This memo reports the density, maximum atomic spin moment and Fermi velocity of 14 crystals that contain tellurium. All values were calculated with PBE using VASP.

| crystal | structure | density (g/cm³) | max. spin moment of an atom (μB) | mean Fermi velocity (×10⁵ m/s) |
|---|---|---|---|---|
| CrTe | rock salt | 6.4 | 3.7 | 6.82 |
| CrGeTe2 | P-3m1 | 6.2 | 3.6 | 4.91 |
| Mn2TeSe | P4/mmm | 6.0 | 4.2 | 4.51 |
| MnCdTe2 | P-3m1 | 6.5 | 4.2 | 3.63 |
| MnFeTe2 | P-3m1 | 7.6 | 3.6 | 3.60 |
| CrNiTe2 | R3m | 5.8 | 3.3 | 3.56 |
| TiCrTe2 | P-3m1 | 6.6 | 3.5 | 2.48 |
| Mn2TeO | P-6m2 | 6.4 | 3.9 | 2.46 |
| Mn2TeSe | P-4m2 | 4.5 | 4.3 | 1.78 |
| Eu2TeO | R-3m | 7.7 | 6.6 | 1.46 |
| EuTe | rock salt | 6.7 | 6.6 | 1.44 |
| Eu2TeSe | R-3m | 6.8 | 6.6 | 1.41 |
| EuZnTe2 | R-3m | 6.6 | 6.6 | 1.29 |
| TbTe | rock salt | 7.7 | 5.5 | 0.98 |

The highest Fermi velocity in the table belongs to CrTe (6.82 ×10⁵ m/s). The lowest belongs to TbTe (0.98 ×10⁵ m/s). The data indicate that Fermi velocity and maximum atomic spin moment tend to move in opposite directions. A higher Fermi velocity is mostly accompanied by a smaller maximum atomic spin moment. One exception is CrTe, compared with CrNiTe2. Although the Fermi velocity of CrTe is higher (6.82 ×10⁵ m/s against 3.56 ×10⁵ m/s), its maximum atomic spin moment (3.7 μB) is larger than that of CrNiTe2 (3.3 μB). Separating the 4 crystals that contain chromium from the rest gives mean Fermi velocities of 4.44 ×10⁵ m/s and 2.26 ×10⁵ m/s, respectively.